### Comparing Fermi velocities across crystals of space group P-3m1

Below are 9 crystals of space group P-3m1. Their Fermi velocities come from calculations with PW91, run in FLEUR. Before these calculations, each structure had been relaxed with PBEsol. The mean atomic mass follows from the formula alone. No calculation of the crystal is needed for it.

| crystal | mean Fermi velocity (×10⁵ m/s) | mean atomic mass (u) |
|---|---|---|
| Co2Ru | 3.3 | 73.0 |
| NbMoN2 | 6.1 | 54.2 |
| Co2Pd | 3.9 | 74.8 |
| MnCo2 | 2.9 | 57.6 |
| Hf2PC | 3.4 | 100.0 |
| Hf2CO | 4.0 | 96.2 |
| CrMoN2 | 4.5 | 44.0 |
| Hf2CN | 5.5 | 95.7 |
| FeCo2 | 3.0 | 57.9 |

For the Fermi velocity, the two ends of the range are NbMoN2 and MnCo2. NbMoN2 sits at the top with 6.1 ×10⁵ m/s, and MnCo2 sits at the bottom with 2.9 ×10⁵ m/s. We find no clear trend connecting mean atomic mass and Fermi velocity for these crystals.

Of the crystals in the table, 3 contain nitrogen. These have a mean Fermi velocity of 5.4 ×10⁵ m/s. The other crystals have a mean of 3.4 ×10⁵ m/s. A useful pair is Hf2CO and Hf2CN. Their mean atomic mass is almost equal (96.2 u and 95.7 u), but the Fermi velocity is 4.0 ×10⁵ m/s for Hf2CO and 5.5 ×10⁵ m/s for Hf2CN.